This table holds calculated Young's modulus and product of resistivity and mean free path for 7 crystals that contain titanium. The calculations used PBEsol and were run in the unnamed plane-wave code.

```
crystal,structure,Young's modulus (GPa),resistivity × mean free path (×10⁻¹⁶ Ω m²)
TiNb3,P4/mmm,45.47,4.6
Ti2CuMo,Heusler,177.51,9.0
TiAl2Rh,P3m1,154.28,9.9
HfTiSi,P4/nmm,180.34,11.8
HfTiC,Cmmm,277.14,13.4
TiNbSi2Ge2,F222,279.00,20.4
TiNi3,Cu3Au type,280.80,33.6
```

The product of resistivity and mean free path and the Young's modulus tend to move together in this set: crystals with a larger product of resistivity and mean free path usually have a higher Young's modulus. Against this trend, TiAl2Rh has a Young's modulus of 154.28 GPa, which is lower than the 177.51 GPa of Ti2CuMo, although its product of resistivity and mean free path of 9.9 ×10⁻¹⁶ Ω m² is larger than the 9.0 ×10⁻¹⁶ Ω m² of Ti2CuMo. The largest product of resistivity and mean free path in the table belongs to TiNi3 (33.6 ×10⁻¹⁶ Ω m²), the smallest to TiNb3 (4.6 ×10⁻¹⁶ Ω m²).